Calculations with PBEsol in the unnamed code supplied the transverse speed of sound and band gap shown for the 14 crystals that contain oxygen in this table. No calculation lies behind the mean atomic mass, which is determined by the composition given in the formula.

```json
[
  {"crystal": "Si2N2O", "structure": "Cmc2_1", "transverse speed of sound (km/s)": 5.8, "mean atomic mass (u)": 20.04, "band gap (eV)": 4.94},
  {"crystal": "BaSrHf2O6", "structure": "P4/mmm", "transverse speed of sound (km/s)": 3.6, "mean atomic mass (u)": 67.79, "band gap (eV)": 3.64},
  {"crystal": "Mg2TiSiO6", "structure": "R3", "transverse speed of sound (km/s)": 5.1, "mean atomic mass (u)": 22.06, "band gap (eV)": 3.48},
  {"crystal": "Ga2O3", "structure": "R-3c", "transverse speed of sound (km/s)": 3.9, "mean atomic mass (u)": 37.49, "band gap (eV)": 2.70},
  {"crystal": "ScBiO4", "structure": "I-4", "transverse speed of sound (km/s)": 1.2, "mean atomic mass (u)": 52.99, "band gap (eV)": 2.22},
  {"crystal": "MgMnC2O6", "structure": "R-3", "transverse speed of sound (km/s)": 4.0, "mean atomic mass (u)": 19.93, "band gap (eV)": 2.20},
  {"crystal": "SiGeSn2O8", "structure": "Cmm2", "transverse speed of sound (km/s)": 4.3, "mean atomic mass (u)": 38.84, "band gap (eV)": 1.46},
  {"crystal": "Lu2O3", "structure": "P-4m2", "transverse speed of sound (km/s)": 2.3, "mean atomic mass (u)": 79.59, "band gap (eV)": 1.09},
  {"crystal": "LiBiO3", "structure": "R-3c", "transverse speed of sound (km/s)": 3.0, "mean atomic mass (u)": 52.78, "band gap (eV)": 0.71},
  {"crystal": "NbO2", "structure": "fluorite", "transverse speed of sound (km/s)": 3.1, "mean atomic mass (u)": 41.63, "band gap (eV)": 0.00},
  {"crystal": "InWO3", "structure": "cubic perovskite", "transverse speed of sound (km/s)": 3.2, "mean atomic mass (u)": 69.33, "band gap (eV)": 0.00},
  {"crystal": "Ba2AlRuO6", "structure": "Fm-3m", "transverse speed of sound (km/s)": 3.8, "mean atomic mass (u)": 49.87, "band gap (eV)": 0.00},
  {"crystal": "Ca3ZnO", "structure": "Pm-3m", "transverse speed of sound (km/s)": 3.3, "mean atomic mass (u)": 40.32, "band gap (eV)": 0.00},
  {"crystal": "Sc3AlO", "structure": "Pm-3m", "transverse speed of sound (km/s)": 4.4, "mean atomic mass (u)": 35.57, "band gap (eV)": 0.00}
]
```

Crystals with a higher transverse speed of sound tend to have a lower mean atomic mass, though the trend is not strict. Not every pair follows it, however. For BaSrHf2O6 the transverse speed of sound is 3.6 km/s and for NbO2 it is 3.1 km/s, so BaSrHf2O6 has the higher transverse speed of sound, but its mean atomic mass of 67.79 u is higher than the 41.63 u found for NbO2.